## Calculated minimum optical phonon frequency, volume per atom, density and maximum zone-centre phonon frequency without LO shift of crystals that contain aluminium

We begin with a table of 9 crystals that contain aluminium, giving the minimum optical phonon frequency, volume per atom, density and maximum zone-centre phonon frequency without LO shift of each as calculated with SevenNet-l3i5+D3(BJ) in the program SevenNet 0.13.0.

| crystal | min. optical phonon at Γ (cm⁻¹) | volume per atom (Å³) | density (g/cm³) | max. phonon at Γ, no LO shift (cm⁻¹) |
|---|---|---|---|---|
| AlGaIn2S6 (R3) | 59.39 | 19.8 | 4.35 | 354.3 |
| Ca2Al2Se5 (P-3m1) | 40.98 | 25.5 | 3.83 | 479.1 |
| AlGa2InO6 (P-3m1) | 95.01 | 10.8 | 5.79 | 653.3 |
| ScAlGa2O6 (R3) | 166.85 | 9.9 | 5.13 | 677.9 |
| AlCuNCl (P3m1) | 77.66 | 13.7 | 4.25 | 686.3 |
| YSc2AlO6 (R32) | -212.82 | 11.9 | 4.20 | 697.0 |
| LaAlCu2O4 (C2/m) | 96.68 | 13.6 | 5.45 | 706.2 |
| YAl3O6 (R3) | 171.57 | 9.7 | 4.55 | 753.4 |
| LuScAl2O6 (I-42m) | -252.86 | 9.6 | 6.43 | 824.5 |

As a general tendency, where the volume per atom is larger, the density is lower. Compare AlGaIn2S6 with YSc2AlO6: AlGaIn2S6 has the larger volume per atom, 19.8 Å³ as against 11.9 Å³, and yet its density (4.35 g/cm³) is higher than that of YSc2AlO6 (4.20 g/cm³).

The atoms of AlGaIn2S6 are heavier on average than those of YSc2AlO6, at 51.9 u against 30.2 u. Since density is the mean atomic mass divided by the volume per atom, that is the whole reason AlGaIn2S6 is the denser, even though its volume per atom is larger. Of the crystals listed, 6 contain oxygen. Their mean density is 5.26 g/cm³, against 4.14 g/cm³ for the others. If any of the tabulated phonon frequencies is negative, we conclude that the structure is not stable in this form, since a negative value here represents an imaginary frequency.